## Elastic constant C44 and density computed for crystals of the CdI2 type that contain selenium

We calculated the elastic constant C44 and density of 6 crystals of the CdI2 type that contain selenium with rev-vdW-DF2, using VASP. The results are listed below.

| crystal | C44 (GPa) | density (g/cm³) |
|---|---|---|
| ZrSe2 | 12.79 | 5.49 |
| SnSe2 | 9.69 | 5.83 |
| HfSe2 | 12.49 | 7.50 |
| GeSe2 | 9.23 | 5.56 |
| PtSe2 | 36.41 | 9.49 |
| TaSe2 | 17.13 | 8.60 |

- Compared pair by pair, the crystal whose elastic constant C44 is higher usually has the higher density too.
- ZrSe2 and SnSe2 go against this tendency. ZrSe2 has the higher elastic constant C44 (12.79 GPa against 9.69 GPa), yet its density is lower: 5.49 g/cm³ against 5.83 g/cm³.
- The density ranges from 5.49 g/cm³ for ZrSe2 to 9.49 g/cm³ for PtSe2.